In VASP, we ran optB88-vdW calculations on 11 crystals that contain selenium. The table holds the resulting effective electron mass and minimum direct gap. The structures used here come from an earlier relaxation with PBEsol, not with the method of the present calculations. The column with the mean atomic mass was not calculated in the simulations but taken from the formula of each crystal.

| crystal | mean atomic mass (u) | electron mass (mₑ) | minimum direct gap (eV) |
|---|---|---|---|
| CsNaSeO4 (P-3m1) | 43 | 0.51 | 3.511 |
| MgCdSe2 (P3m1) | 74 | 0.13 | 1.329 |
| CdPbSe2 (P3m1) | 119 | 0.34 | 1.505 |
| Zn6Te5Se (P3m1) | 92 | 0.11 | 0.656 |
| Cd5PbSe3S3 (Cm) | 92 | 0.19 | 1.165 |
| Ga2Tl2Te3Se (Fmm2) | 126 | 0.37 | 0.337 |
| RbNaSeO4 (P-3m1) | 36 | 0.53 | 3.640 |
| Cd6Te5Se (P3m1) | 116 | 0.05 | 0.355 |
| ZnCdSe2 (P3m1) | 84 | 0.07 | 0.654 |
| Ge5Te2Se2S (Cm) | 81 | 0.14 | 0.372 |
| KNaSeO4 (P-3m1) | 29 | 0.55 | 3.652 |

The largest minimum direct gap in the table belongs to KNaSeO4 and the smallest minimum direct gap to Ga2Tl2Te3Se. If you compare the minimum direct gap and the mean atomic mass column, you will see that a larger minimum direct gap mostly goes with a lower mean atomic mass. CdPbSe2 and Ge5Te2Se2S go against this tendency. The minimum direct gap is 1.505 eV for CdPbSe2 and 0.372 eV for Ge5Te2Se2S, so it is larger for CdPbSe2, but the mean atomic mass of CdPbSe2 is higher: 119 u compared with 81 u.